The table lists energy above the bulk, layer spacing and mean nearest-neighbour distance for 7 sheets that contain tin, all calculated at the CHGNet 0.3.0+D3(BJ) level with the chgnet package.

| crystal | form | energy above the bulk (J/m²) | layer spacing (Å) | mean nearest-neighbour distance (Å) |
|---|---|---|---|---|
| SnSe2 | 4 layers | 0.41 | 5.930 | 2.727 |
| SnSeS | 2 layers | 0.41 | 5.816 | 2.630 |
| SnS2 | 2 layers | 0.37 | 5.786 | 2.580 |
| ZrSnS4 | 2 layers | 0.42 | 5.690 | 2.564 |
| Zr2PtSnS8 | 2 layers | 0.47 | 5.523 | 2.477 |
| SnO | 4 layers | 0.35 | 5.649 | 2.155 |
| SnO2 | 3 layers | 0.39 | 4.566 | 2.114 |

Between SnO2 (4.566 Å) and SnSe2 (5.930 Å) lies the whole spread of layer spacing in this table. Broadly, where the mean nearest-neighbour distance is larger, the layer spacing is larger too. Not every pair fits. Zr2PtSnS8 has 2.477 Å for the mean nearest-neighbour distance and SnO has 2.155 Å, but the layer spacing of Zr2PtSnS8 (5.523 Å) is smaller than that of SnO (5.649 Å).